## Table of surface energy and mean nearest-neighbour distance for films with (10-10) faces

The table below lists surface energy and mean nearest-neighbour distance for 7 films with (10-10) faces, calculated with MACE-MPA-0+D3(BJ) in MACE 0.3.16.

| crystal | crystal structure | film | surface energy (J/m²) | mean nearest-neighbour distance (Å) |
|---|---|---|---|---|
| CdTe(10-10) | wurtzite | 8.1 Å | 0.29 | 2.790 |
| ZnTe(10-10) | wurtzite | 14.8 Å | 0.37 | 2.618 |
| InP(10-10) | wurtzite | 3.6 Å | 0.63 | 2.513 |
| YAuO2(10-10) | P6_3/mmc | 6.1 Å | 1.01 | 2.077 |
| AlIn5N6(10-10) | P31m | 10.4 Å | 1.67 | 2.038 |
| ZnO(10-10) | wurtzite | 8.5 Å | 1.19 | 1.929 |
| LaCuO2(10-10) | R-3m | 6.7 Å | 1.37 | 1.899 |

CdTe(10-10) has the largest mean nearest-neighbour distance here, at 2.790 Å, and LaCuO2(10-10) the smallest, at 1.899 Å. On the whole, the mean nearest-neighbour distance falls as the surface energy rises: where the surface energy is higher, the mean nearest-neighbour distance is mostly smaller. The tendency does not hold for AlIn5N6(10-10) and ZnO(10-10). Although AlIn5N6(10-10) has the higher surface energy, 1.67 J/m² compared with 1.19 J/m², its mean nearest-neighbour distance of 2.038 Å is larger than the 1.929 Å of ZnO(10-10).